# Phosphorus-doped crystals: change in volume per atom and distance to the site's neighbours

Calculations with PET-OMat-S in UPET gave the change in volume per atom and distance to the site's neighbours listed here. The table holds 10 phosphorus-doped crystals.

| crystal | crystal structure | defect | change in volume (%) | mean distance to neighbours (Å) |
|---|---|---|---|---|
| Cd2SeS | P-4m2 | P-doped, cell of 32 atoms | −0.5 | 2.50 |
| CdHg5SeS5 | P3m1 | P-doped, cell of 36 atoms | 0.1 | 2.48 |
| GeSb2Te2Se2 | R-3m | P-doped, cell of 28 atoms | 0.6 | 2.92 |
| Si3Ge | Cmcm | P-doped, cell of 32 atoms | −0.5 | 2.38 |
| TiAl2Mo3C2 | P3m1 | P-doped, cell of 32 atoms | 3.0 | 2.28 |
| In2S3 | R-3c | P-doped, cell of 30 atoms | 0.6 | 2.61 |
| Si3Pb | R3m | P-doped, cell of 28 atoms | 0.0 | 2.56 |
| AlGa7N8 | Cm | P-doped, cell of 48 atoms | 2.7 | 2.22 |
| Si6Ge3Sn | Imm2 | P-doped, cell of 30 atoms | −0.5 | 2.38 |
| Si2Ge | C2/m | P-doped, cell of 24 atoms | −0.6 | 2.39 |

Sorting by change in volume per atom gives no clear order in distance to the site's neighbours. The two look unrelated in this set.